Here we report the volume per atom, Debye temperature and shear modulus for 9 crystals of three elements, all calculated with PBEsol using VASP 6.6.1.

| crystal | structure | volume per atom (Å³) | elastic Debye temperature (K) | shear modulus (GPa) |
|---|---|---|---|---|
| YHf2B6 | R-3m | 10.4 | 746.34 | 226.01 |
| AlInO3 | R32 | 10.6 | 589.66 | 90.13 |
| Y3InN4 | Cmmm | 13.9 | 550.50 | 104.95 |
| Mg2AsH | P4/mmm | 16.1 | 466.22 | 40.93 |
| MgZnO2 | Pmc2_1 | 11.9 | 464.97 | 42.69 |
| K2MgH4 | I4/mmm | 15.3 | 443.15 | 18.53 |
| TiCo2Sn | Heusler | 13.5 | 431.63 | 83.40 |
| Ta2AsP | Imm2 | 16.3 | 402.86 | 113.42 |
| RbCdBr3 | cubic perovskite | 32.5 | 174.54 | 12.49 |

The volume per atom and the Debye temperature tend to move in opposite directions: a larger volume per atom usually comes with a lower Debye temperature. Mg2AsH and TiCo2Sn run against this tendency: Mg2AsH has the larger volume per atom (16.1 Å³ against 13.5 Å³), yet its Debye temperature is higher (466.22 K against 431.63 K). YHf2B6 shows the smallest volume per atom (10.4 Å³), while RbCdBr3 shows the largest (32.5 Å³).